Below are 10 films that contain selenium, each with its electron affinity, minimum direct gap and ionisation energy as calculated with MS2 in VASP 6.6.1. All calculations use structures relaxed beforehand with r2SCAN.

| crystal | crystal structure | film | electron affinity (eV) | minimum direct gap (eV) | ionisation energy (eV) |
|---|---|---|---|---|---|
| InAgSe2(110) | I-42d | 13.1 Å | 4.7 | 1.054 | 5.706 |
| CdSe(10-10) | wurtzite | 11.4 Å | 4.4 | 1.435 | 5.839 |
| Cd2SeS(11-20) | P3m1 | 8.4 Å | 4.1 | 2.029 | 6.144 |
| MgPbSeS(11-20) | P-6m2 | 9.9 Å | 4.0 | 1.234 | 5.236 |
| Zn2CdSeS2(100) | I-4m2 | 9.9 Å | 3.9 | 2.055 | 5.922 |
| Tl3AsSe2S(010) | Cm | 14.4 Å | 3.5 | 1.225 | 4.722 |
| MgCdSeS(11-20) | P3m1 | 6.2 Å | 3.4 | 2.658 | 6.099 |
| Pb2SeS(11-20) | R-3m | 8.6 Å | 3.3 | 1.466 | 4.711 |
| CaSe(110) | rock salt | 12.5 Å | 2.2 | 2.367 | 4.519 |
| Na2Se(110) | antifluorite | 4.8 Å | 2.0 | 2.593 | 4.501 |

The table shows a tendency for the minimum direct gap to decrease as the electron affinity increases. Counter to this tendency, the minimum direct gap of Cd2SeS(11-20) (2.029 eV) is larger than that of Tl3AsSe2S(010) (1.225 eV), even though the electron affinity of Cd2SeS(11-20) is larger (4.1 eV vs 3.5 eV). The largest minimum direct gap belongs to MgCdSeS(11-20) (2.658 eV), the smallest to InAgSe2(110) (1.054 eV).